**Crystals that contain silicon: bulk modulus, density, minimum optical phonon frequency and shear modulus**

The table listed the bulk modulus, density, minimum optical phonon frequency and shear modulus of 13 crystals that contain silicon, calculated with SevenNet-l3i5 in SevenNet 0.13.0.

```
crystal              bulk modulus (GPa)  density (g/cm³)  min. optical phonon at Γ (cm⁻¹)  shear modulus (GPa)
SiC3O8 (C2)                          75            2.918                             86.0                   74
SiGeSnN4 (Pm)                       119            4.948                             75.6                   57
Mg3NiSi2O8 (Pmc2_1)                 120            3.534                             95.5                   71
Ni3PdSi3Ge (Pm)                     155            6.886                            106.5                   41
CoIrSiGe (P2_1)                     164           10.889                             89.1                   46
TiTaNbSi6 (P2)                      170            6.207                            106.5                   71
SiCO4 (I4_1md)                      172            2.949                            172.7                   74
ZnCuSi2O6 (R3)                      177            5.064                            130.0                   33
Co2Ru2Si3Ge (Pm)                    185            7.530                            110.9                   68
CrMoSiC (R3m)                       195            6.495                            108.6                   45
Ta5AlSiC3 (R3m)                     197           12.115                             47.1                   82
Pd3Pt3Si2 (Pmmm)                    201           13.509                           -118.3                   49
VWSi4 (C2/m)                        206            7.278                            164.6                   91
```

The bulk modulus ranged from 75 GPa for SiC3O8 to 206 GPa for VWSi4. Crystals with a higher bulk modulus tended to have a higher density as well. The tendency did not hold for CrMoSiC and CoIrSiGe. With a higher bulk modulus (195 GPa against 164 GPa), CrMoSiC nevertheless had the lower density of the two (6.495 g/cm³ against 10.889 g/cm³). The phonon frequencies in the table were recorded with imaginary values shown as negative ones. Any such value indicated that the structure was unstable in this form. The calculations did not settle whether each of these crystals can be made. Some of them exist only on paper.